Table of effective hole mass and mean nearest-neighbour distance for crystals of space group Cm

Calculated effective hole mass and mean nearest-neighbour distance for 17 crystals of space group Cm. Method PBE, program VASP 6.6.1. The mean atomic mass column comes from the formula, not from the calculations. Whether every crystal listed here can be synthesized is not settled by calculations of this kind, and some are known only on paper.

```
crystal         hole mass (mₑ)  mean nearest-neighbour distance (Å)  mean atomic mass (u)
AlInSbP                  0.120                                 2.53                    74
Sc5GaN6                  0.379                                 2.09                    32
Al5GaP6                  0.408                                 2.38                    33
Al4GaSb5                 0.131                                 2.70                    79
Sc2Al2SiO8               3.905                                 1.85                    23
Mg4Zn3HgTe6Se2           0.544                                 2.64                    89
Si11Sn                   0.213                                 2.38                    36
Al3Ga5N8                 0.542                                 1.92                    34
Zn4SeS3                  0.344                                 2.37                    55
Y2ScBN4                  1.788                                 1.78                    36
Si5Ge3                   0.152                                 2.40                    45
ZnPb4Te3S2               0.855                                 2.86                   134
Pt2Sn2SeS7               0.754                                 2.45                    78
AlGa3P4                  0.286                                 2.38                    45
Cs2LiSbIBr5              1.696                                 2.89                    92
AlGa7As5P3               0.119                                 2.42                    61
Y2GaInN4                 0.588                                 2.22                    52
```

Of all entries, Sc2Al2SiO8 has the largest effective hole mass and AlGa7As5P3 the smallest (3.905 mₑ and 0.119 mₑ). Mean nearest-neighbour distance and effective hole mass show no consistent trend here. 3 crystals contain scandium. Their mean effective hole mass is 2.024 mₑ, against 0.482 mₑ for the rest.